### Comparing crystals of four elements by Poisson's ratio, elastic constant C13 and longitudinal speed of sound

The following table holds results for 14 crystals of four elements, namely their Poisson's ratio, elastic constant C13 and longitudinal speed of sound. These were computed with PBE in GPAW.

```
crystal     structure  Poisson's ratio  C13 (GPa)  longitudinal speed of sound (km/s)
KNaTa2O6       P4/mmm             0.25      71.03                                 7.2
ScGaInN3         P3m1             0.26      91.84                                 7.1
CaMgTi2P4      P4/mmm             0.27      37.10                                 7.0
Al4SbAsP2       P-42m             0.26      49.97                                 6.1
Zn3TeSeS         P3m1             0.29      31.16                                 4.3
ZnCd2SeS2        P3m1             0.34      36.51                                 4.1
AlGaIn2Sb4      P-4m2             0.27      30.91                                 3.8
BaCuRuAs2       I-4m2             0.34      51.81                                 3.8
Cd3TeSeS         P3m1             0.35      29.49                                 3.5
Cd4TeSe2S        P3m1             0.34      28.45                                 3.4
ZnCd2Te2Se       P3m1             0.32      26.05                                 3.4
K2Sn2SbP         P3m1             0.25      14.07                                 3.4
K2Ca2BiAs        P4mm             0.28      13.34                                 3.1
Rb2Na2PBr        P4mm             0.29      10.40                                 3.0
```

Looking at the elastic constant C13 column, ScGaInN3 comes out on top with 91.84 GPa and Rb2Na2PBr at the bottom with 10.40 GPa. As a general tendency, the longitudinal speed of sound and the elastic constant C13 rise together: crystals whose longitudinal speed of sound is higher usually have a higher elastic constant C13. BaCuRuAs2 and Zn3TeSeS are one counterexample. The longitudinal speed of sound of Zn3TeSeS (4.3 km/s) is higher than that of BaCuRuAs2 (3.8 km/s), but the elastic constant C13 of Zn3TeSeS (31.16 GPa) is lower than that of BaCuRuAs2 (51.81 GPa). A similar longitudinal speed of sound does not mean a similar elastic constant C13 here. The longitudinal speed of sound is 7.1 km/s for ScGaInN3 and 7.0 km/s for CaMgTi2P4, while the elastic constant C13 is 91.84 GPa and 37.10 GPa.